Crystals that contain vanadium: density of states near the Fermi level, formation energy and density

The table gives density of states near the Fermi level, formation energy and density of 9 crystals that contain vanadium. These are calculated values, obtained with LAK in VASP.

```
crystal,DOS within 0.2 eV of the Fermi level (states/eV per atom),formation energy (eV/atom),density (g/cm³)
Ta2VMo3 (P4/mmm),0.8,-0.137,11.7
TaVN2 (Pmm2),0.1,-1.210,10.8
VWCO (R3m),0.5,-0.750,10.4
HfV2C3 (P-3m1),0.3,-0.619,8.5
NbVMo2 (F-43m),0.9,-0.053,8.5
HfV4N5 (I4/m),0.5,-1.268,7.8
V3Ga (Cmmm),0.9,-0.138,6.5
TiVGe2 (R-3m),0.8,-0.113,6.0
VAlB4 (Pmmm),0.3,-0.363,4.2
```

No clear link between the density and the formation energy appears in these results. The density ranges from 4.2 g/cm³ for VAlB4 to 11.7 g/cm³ for Ta2VMo3.